Here we have 13 point defects in crystals that contain gallium, and for each of them the maximum gap near the Fermi level and distance to the site's neighbours as calculated with r2SCAN. The calculations were run in the unnamed code.

| crystal | crystal structure | defect | max. gap near the Fermi level (eV) | mean distance to neighbours (Å) |
|---|---|---|---|---|
| AlGaIn2Sb4 | Cm | Hg-doped, cell of 32 atoms | 0.38 | 2.79 |
| LaGaSe2O | Pca2_1 | Ge-doped, cell of 40 atoms | 0.98 | 2.52 |
| AlGa3Sb2P2 | Cm | Te-doped, cell of 32 atoms | 0.46 | 2.71 |
| YGaO3 | P6_3cm | Sn-doped, cell of 30 atoms | 2.79 | 2.12 |
| GaN | wurtzite | Bi-doped, cell of 36 atoms | 1.15 | 2.28 |
| GaAgTe2 | I-42d | 25% As | 0.61 | 2.48 |
| GaCuSe2 | I-42d | 10% Cd | 0.42 | 2.63 |
| Ga4Sb2AsP | Pm | S-doped, cell of 32 atoms | 0.26 | 2.50 |
| Al3GaO6 | R3 | Sn-doped, cell of 40 atoms | 3.79 | 2.18 |
| AlGa2N3 | Imm2 | Si-doped, cell of 30 atoms | 3.09 | 1.78 |
| GaIn5S6 | – | Ge-doped, sheet, cell of 36 atoms | 1.81 | 2.49 |
| Ga2Te5 | I4/m | 6.25% Zn | 1.27 | 2.67 |
| TaGaO4 | P2/c | 6.25% S | 2.67 | 2.30 |

On the whole, crystals with a larger maximum gap near the Fermi level have a smaller distance to the site's neighbours, though there are exceptions. The tendency does not always hold. For Te-doped AlGa3Sb2P2 the maximum gap near the Fermi level is 0.46 eV, for S-doped Ga4Sb2AsP it is 0.26 eV. The distance to the site's neighbours of Te-doped AlGa3Sb2P2 is 2.71 Å, which is larger than the 2.50 Å of S-doped Ga4Sb2AsP. The mean maximum gap near the Fermi level is 2.56 eV for the 4 crystals that contain oxygen and 1.05 eV for all the others.